**Calculated ionisation energy and electron affinity of films with (010) faces**

The table below lists the ionisation energy and electron affinity of 11 films with (010) faces, calculated with r2SCAN in GPAW. These calculations were performed on structures relaxed earlier with PBEsol.

```
crystal	crystal structure	film	ionisation energy (eV)	electron affinity (eV)
Zn2Cd2TeSe3(010)	Cm	4.2 Å	6.1	3.23
Al2Ga3AsP4(010)	Cm	3.9 Å	5.9	3.70
TaNbAsP(010)	Imm2	3.4 Å	5.0	4.93
Al5InAs6(010)	Cm	6.1 Å	5.6	5.02
AlGa2AsP2(010)	Imm2	7.8 Å	5.6	4.19
Ru2Te3S(010)	–	13 Å, S at the surface	4.9	4.76
Al2GaIn2P5(010)	Cm	7.9 Å	5.8	4.08
CaAgSb(010)	Pnma	4.6 Å	4.0	3.27
Al2GaP3(010)	Imm2	5.8 Å	5.8	4.97
Si3Ge(010)	Pmn2_1	7.8 Å, H-capped	4.9	3.48
OsSe2(010)	Pnnm	14.9 Å	5.1	5.04
```

Within this set, the electron affinity does not vary in any consistent way with the ionisation energy. The ionisation energy ranges from 4.0 eV for CaAgSb(010) to 6.1 eV for Zn2Cd2TeSe3(010). Those 5 crystals that contain aluminium show a mean ionisation energy of 5.7 eV, whereas the others show 5.0 eV.